Maximum shift of a host atom and defect formation energy of gallium interstitials

Using GPAW 26.7.0 with PBEsol, maximum shift of a host atom and defect formation energy were calculated for 7 gallium interstitials. The table gives the results.

| crystal | crystal structure | defect | max. shift of a host atom (Å) | defect formation energy (eV) |
|---|---|---|---|---|
| Ga2Se3 | Cc | Ga interstitial, cell of 31 atoms | 1.017 | 3.244 |
| GaAlP2 | R3m | Ga interstitial, cell of 29 atoms | 0.291 | 3.193 |
| GaAs | wurtzite | Ga interstitial, cell of 37 atoms | 0.123 | 2.604 |
| GaCuSe2 | I-42d | Ga interstitial, cell of 33 atoms | 1.784 | 2.330 |
| GaInAs2 | P-4m2 | Ga interstitial, cell of 33 atoms | 0.091 | 2.101 |
| Ga2TeS2 | I4_1md | Ga interstitial, cell of 31 atoms | 0.703 | 1.771 |
| Ga2SeS2 | Cc | Ga interstitial, cell of 31 atoms | 1.030 | 1.725 |

Between the Ga interstitial in Ga2SeS2 (1.725 eV) and the Ga interstitial in Ga2Se3 (3.244 eV) lies the whole spread of defect formation energy in this table. The defect formation energy and the maximum shift of a host atom do not follow each other in any clear way here. Similar defect formation energy, different maximum shift of a host atom: the Ga interstitial in Ga2Se3 has 3.244 eV and 1.017 Å, the Ga interstitial in GaAlP2 has 3.193 eV and 0.291 Å. Energies below refer to neutral defects and to atoms exchanged with the pure elements.